Calculated maximum zone-centre phonon frequency without LO shift, Debye temperature and volume per atom of crystals that contain nitrogen

Calculated values (PET-MAD-S 1.6, UPET) of the maximum zone-centre phonon frequency without LO shift, Debye temperature and volume per atom for 15 crystals that contain nitrogen follow.

```
crystal             max. phonon at Γ, no LO shift (cm⁻¹)  elastic Debye temperature (K)  volume per atom (Å³)
Y3CuN (Pm-3m)                                     402.63                          368.6                 21.25
ZrHf3N4 (Pm-3m)                                   501.17                          476.3                 11.76
HfTa2NbN4 (Cmmm)                                  547.54                          394.8                 10.90
HfVSiN (R3m)                                      565.66                          432.6                 13.18
Ti3Mo5N8 (Pmm2)                                   579.27                          723.4                  9.93
TiMoN2 (Pmm2)                                     585.43                          787.1                  9.82
Ti2TaNbN4 (Cmmm)                                  603.83                          567.7                 10.15
Ti8CN3 (P2/m)                                     657.61                          710.4                 12.49
ScAlIn2N4 (Cm)                                    663.83                          476.9                 13.89
Hf2MoCN2 (P3m1)                                   664.93                          461.9                 11.40
Zr3Hf3CN5 (Cm)                                    667.11                          571.1                 11.94
Al2Ga3Sb3N2 (Imm2)                                696.06                          316.4                 20.26
YGa2N3 (Cm)                                       699.11                          434.8                 13.50
Ge5SnN8 (Pm)                                      934.80                          502.9                 13.01
Si5CN8 (I-4)                                     1001.00                         1123.1                  8.87
```

The highest Debye temperature in the table belongs to Si5CN8 (1123.1 K), the lowest to Al2Ga3Sb3N2 (316.4 K). Debye temperature and volume per atom tend to move in opposite directions in this table. The tendency fails for ScAlIn2N4 and HfTa2NbN4. Although ScAlIn2N4 has the higher Debye temperature (476.9 K against 394.8 K), its volume per atom is larger (13.89 Å³ against 10.90 Å³). Ti8CN3 and Hf2MoCN2 also break the trend. Ti8CN3 has the higher Debye temperature, 710.4 K against 461.9 K, yet its volume per atom is larger than that of Hf2MoCN2, 12.49 Å³ against 11.40 Å³.